Results for crystals that contain cobalt: minimum optical phonon frequency, shear modulus and longitudinal speed of sound

For 15 crystals that contain cobalt, minimum optical phonon frequency, shear modulus and longitudinal speed of sound were calculated with PET-OMat-S using UPET. The results are given below.

| crystal | min. optical phonon at Γ (cm⁻¹) | shear modulus (GPa) | longitudinal speed of sound (km/s) |
|---|---|---|---|
| Co3Ir4Ru (P2) | 83.2 | 154 | 5.103 |
| Fe3CoNi5Pt3 (Pmmm) | 89.8 | 109 | 5.000 |
| MnFeCoNi9 (P4mm) | 110.7 | 93 | 5.845 |
| CoNiPdRu (Pmmm) | 120.5 | 86 | 5.383 |
| MnCo2Ni (Pmm2) | 143.9 | 85 | 5.255 |
| NbCo2Mo (Cmmm) | 64.9 | 75 | 5.801 |
| AlCo2Cu (P4/mmm) | 198.4 | 73 | 5.909 |
| TiAl2Co2 (I4/mmm) | 164.6 | 71 | 6.492 |
| Co4RuSi10 (R-3m) | 71.5 | 64 | 6.941 |
| Fe2CoCu (Pmmm) | 121.3 | 52 | 5.033 |
| Co3RuSi8 (C2/m) | 44.5 | 49 | 6.568 |
| Fe2CoNi (Pmmm) | 126.3 | 47 | 4.989 |
| Al2Co (Fddd) | 85.4 | 44 | 6.170 |
| Co5Ag6Ir (P3m1) | 19.0 | 44 | 4.236 |
| CoCuAg2 (R3m) | 53.5 | 36 | 4.157 |

Within this set, longitudinal speed of sound does not follow shear modulus in any clear way. Separating the 3 crystals that contain aluminium from the others gives mean longitudinal speeds of sound of 6.190 km/s and 5.359 km/s, respectively. The highest longitudinal speed of sound in the table belongs to Co4RuSi10 (6.941 km/s), the lowest to CoCuAg2 (4.157 km/s).